Work function and density of states near the Fermi level in films that contain silicon

I ran PBEsol calculations in PySCF on 13 films that contain silicon to get their work function and density of states near the Fermi level. The table gives the results.

| crystal | crystal structure | film | work function (eV) | DOS within 0.2 eV of the Fermi level (states/eV per atom) |
|---|---|---|---|---|
| Pt2Si(101) | I4/mmm | 9.8 Å | 5.21 | 0.275 |
| CsSi(001) | Cmcm | 11.7 Å | 1.68 | 0.326 |
| TaSi2(001) | – | 8 Å, Si at the surface | 4.31 | 0.378 |
| WMoSi4(110) | Imma | 5.9 Å | 4.98 | 0.441 |
| Pt2SiGe(100) | Pmn2_1 | 5.4 Å | 4.83 | 0.448 |
| PdSi(010) | Pnma | 3.4 Å | 4.64 | 0.468 |
| NbAl2WSi2(100) | – | 8 Å, Al at the surface | 3.35 | 0.488 |
| NbWSi2As2(100) | – | 8 Å, As at the surface | 4.77 | 0.512 |
| WMoSi2Ge2(100) | – | 8 Å, Ge at the surface | 4.63 | 0.523 |
| NbSi2(0001) | P6_222 | 4.4 Å | 4.62 | 0.538 |
| NbWSi2Ge2(100) | – | 8 Å, Ge at the surface | 4.39 | 0.586 |
| WSiGe(100) | I4mm | 6.5 Å | 5.06 | 0.716 |
| TaWSi(010) | – | 9 Å, Ta at the surface | 4.14 | 0.873 |

Of all entries, Pt2Si(101) comes out with the largest work function (5.21 eV), while CsSi(001) has the smallest (1.68 eV). Knowing the work function of a crystal in this table tells me little about its density of states near the Fermi level. The work function hardly differs between WMoSi4(110) (4.98 eV) and WSiGe(100) (5.06 eV), while the density of states near the Fermi level does, 0.441 states/eV per atom against 0.716 states/eV per atom.